### Table of maximum zone-centre phonon frequency without LO shift, density, minimum optical phonon frequency and volume per atom for crystals of space group Imm2 that contain antimony

Calculated values, PET-MAD-S 1.6 in UPET: maximum zone-centre phonon frequency without LO shift, density, minimum optical phonon frequency and volume per atom for 13 crystals of space group Imm2 that contain antimony, one row per crystal.

| crystal | max. phonon at Γ, no LO shift (cm⁻¹) | density (g/cm³) | min. optical phonon at Γ (cm⁻¹) | volume per atom (Å³) |
|---|---|---|---|---|
| Al3SbAs2 | 349.4 | 3.91 | 78.21 | 24.99 |
| Al2GaSb2P | 412.4 | 4.23 | 67.24 | 26.05 |
| Al2SbAs2P | 378.9 | 3.89 | 62.61 | 25.39 |
| Al2GaSb3 | 310.6 | 4.61 | 58.90 | 29.35 |
| Ga2InSbAs2 | 252.8 | 5.50 | 54.78 | 26.48 |
| Ga2InSb2As | 229.0 | 5.52 | 50.14 | 28.73 |
| AlGaInSb3 | 317.1 | 5.14 | 46.99 | 31.07 |
| In3Sb2As | 207.5 | 5.62 | 45.57 | 32.63 |
| GaIn4Sb3N2 | 568.8 | 6.32 | 38.30 | 24.24 |
| GaInTlSb3 | 201.8 | 6.19 | 31.62 | 33.71 |
| GaSbTe2Se | 150.5 | 6.41 | −31.44 | 27.22 |
| In2Sb2Te3Se3 | 159.3 | 6.37 | −69.82 | 28.49 |
| GeSb2Te2Se2 | 222.6 | 5.73 | −107.30 | 30.19 |

The density of GaSbTe2Se, 6.41 g/cm³, is the highest density here, while that of Al2SbAs2P, 3.89 g/cm³, is the lowest density. Crystals with a higher density mostly have a lower minimum optical phonon frequency, though not in every case. GaIn4Sb3N2 and GeSb2Te2Se2 do not fit the trend: density 6.32 g/cm³ against 5.73 g/cm³, yet minimum optical phonon frequency 38.30 cm⁻¹ against −107.30 cm⁻¹, so the minimum optical phonon frequency of GaIn4Sb3N2 is higher. The density hardly separates GaIn4Sb3N2 from In2Sb2Te3Se3 (6.32 g/cm³ against 6.37 g/cm³), while the minimum optical phonon frequency does: 38.30 cm⁻¹ against −69.82 cm⁻¹. I split the table: the 5 crystals that contain aluminium average 4.36 g/cm³ in density, the remaining ones 5.96 g/cm³. Negative values in this phonon table are imaginary frequencies. If a structure has one, I take it that the structure is not stable as it stands here.